The following table covers 14 crystals of three elements and gives their mean nearest-neighbour distance and density as calculated with r2SCAN in the unnamed code. We take the mean atomic mass from the formula. It is not a calculation result.

```
crystal	structure	mean nearest-neighbour distance (Å)	mean atomic mass (u)	density (g/cm³)
AlInPt5	P4/mmm	2.59	160	16.301
SiGe4Pb3	P-43m	2.56	118	6.763
SnPb3S4	Cmmm	2.95	109	6.894
BaIF	P4/nmm	3.00	94	5.339
CuBiS2	Pnma	2.37	84	6.353
NiPdGe2	Pmn2_1	2.41	78	8.709
NiPdSi4	P4/mmm	2.38	46	5.311
Ca3GeS	Pnma	2.80	45	2.692
Al4Bi2O9	Pbam	1.85	45	6.210
LiI3O8	P-4	1.86	43	4.823
Ti2Sn3O10	P4_2/mnm	1.99	41	5.931
ZnAl2O4	spinel	1.92	26	4.619
K2CO3	P2_1/c	1.77	23	2.466
LiH2N	Fddd	1.28	6	1.213
```

At 3.00 Å, the mean nearest-neighbour distance of BaIF is the largest in the set. LiH2N has the smallest, 1.28 Å. Crystals with a larger mean nearest-neighbour distance mostly have a higher mean atomic mass as well. The trend fails for Ca3GeS against CuBiS2: Ca3GeS leads in mean nearest-neighbour distance (2.80 Å against 2.37 Å), but its mean atomic mass is lower (45 u against 84 u). Another exception involves BaIF and AlInPt5. BaIF shows the larger mean nearest-neighbour distance, 3.00 Å versus 2.59 Å, but its mean atomic mass of 94 u is lower than the 160 u of AlInPt5.